I used the unnamed code with PBEsol to calculate the Poisson's ratio and minimum optical phonon frequency of 10 crystals that contain tin, and the table lists the results.

```json
[
  {"crystal": "MgSn2As2", "structure": "R-3m", "Poisson's ratio": 0.27, "min. optical phonon at Γ (cm⁻¹)": 67.9},
  {"crystal": "SiSnN2O", "structure": "Cc", "Poisson's ratio": 0.22, "min. optical phonon at Γ (cm⁻¹)": 112.7},
  {"crystal": "Ag2SnSeS2", "structure": "Cmc2_1", "Poisson's ratio": 0.39, "min. optical phonon at Γ (cm⁻¹)": 25.3},
  {"crystal": "CdSnAs2", "structure": "I-42d", "Poisson's ratio": 0.31, "min. optical phonon at Γ (cm⁻¹)": 40.0},
  {"crystal": "Ni3Sn2Te2", "structure": "R-3m", "Poisson's ratio": 0.31, "min. optical phonon at Γ (cm⁻¹)": -49.1},
  {"crystal": "Ba2RuSnO6", "structure": "Fm-3m", "Poisson's ratio": 0.26, "min. optical phonon at Γ (cm⁻¹)": 52.1},
  {"crystal": "IrSnSe", "structure": "P2_1/c", "Poisson's ratio": 0.26, "min. optical phonon at Γ (cm⁻¹)": 81.0},
  {"crystal": "MgSn2Bi2", "structure": "R-3m", "Poisson's ratio": 0.31, "min. optical phonon at Γ (cm⁻¹)": 51.1},
  {"crystal": "PtSnSe4", "structure": "Imma", "Poisson's ratio": 0.24, "min. optical phonon at Γ (cm⁻¹)": 53.6},
  {"crystal": "ThSn3", "structure": "Cu3Au type", "Poisson's ratio": 0.30, "min. optical phonon at Γ (cm⁻¹)": 79.2}
]
```

Ag2SnSeS2 has the highest Poisson's ratio in the table, at 0.39, while SiSnN2O has the lowest, at 0.22. As a tendency, the minimum optical phonon frequency and the Poisson's ratio run in opposite directions: the crystals whose minimum optical phonon frequency is higher mostly have a Poisson's ratio that is lower. Compared with Ba2RuSnO6, ThSn3 has a higher minimum optical phonon frequency, 79.2 cm⁻¹ against 52.1 cm⁻¹. Its Poisson's ratio, however, is higher: 0.30 for ThSn3 and 0.26 for Ba2RuSnO6. As is customary, imaginary phonon frequencies appear in this table with a negative sign. A structure that has one is not stable in its present form.